Table of band gap, ionisation energy and electron affinity for films that contain zinc

The following data cover 17 films that contain zinc. For each, the table gives the band gap, ionisation energy and electron affinity, calculated with HISS in the unnamed plane-wave code. All structures were first relaxed with HSE06. Only then were the listed properties calculated, with a different method.

```
crystal            crystal structure    film  band gap (eV)  ionisation energy (eV)  electron affinity (eV)
Y2ZnNiO6(11-20)                  R-3  10.9 Å            2.6                   7.881                    5.26
Zn3Hg2Se5(100)                  Imm2   8.2 Å            2.4                   6.429                    4.04
ZnInAsSe(11-20)                  R3m  16.7 Å            1.8                   5.802                    3.96
ZnAlPS(11-20)                    R3m   9.6 Å            2.9                   6.628                    3.75
ZnMoO4(110)                     P2/c   3.6 Å            5.7                   9.406                    3.71
Zn2Cd2SeS3(11-20)                R3m  10.0 Å            3.1                   6.804                    3.70
ZnSe(11-20)                      R3m  10.0 Å            3.3                   6.694                    3.39
MgZn2P2(11-20)                 P-3m1   7.8 Å            1.9                   5.164                    3.23
ZnP2(100)                     Pna2_1  18.4 Å            2.4                   5.647                    3.20
ZnSiO3(11-20)                    R-3   4.8 Å            5.6                   8.642                    3.08
TiZnO3(10-11)                    R-3   8.4 Å            5.3                   8.360                    3.04
TaZn2N3(100)                  Cmc2_1   4.9 Å            3.7                   6.390                    2.72
ZnCN2(110)                     I-42d  12.4 Å            5.1                   7.389                    2.24
Sr2ZnAsP(110)                 Cmc2_1   8.2 Å            1.8                   3.455                    1.66
ZrZnN2(11-20)                   P3m1   9.8 Å            3.7                   5.165                    1.42
Ba3ZnN2O(110)                 P4/mmm   8.6 Å            1.7                   3.025                    1.30
Ba2ZnAsN(010)                 P2_1/m   4.1 Å            1.5                   2.677                    1.21
```

The band gap and the ionisation energy tend to go together here. Where the band gap is larger, the ionisation energy is mostly higher as well. One exception is TaZn2N3(100). Its band gap is larger than that of Y2ZnNiO6(11-20) (3.7 eV against 2.6 eV), yet its ionisation energy is lower (6.390 eV against 7.881 eV). Among these crystals the band gap is largest for ZnMoO4(110) and smallest for Ba2ZnAsN(010), with values of 5.7 eV and 1.5 eV.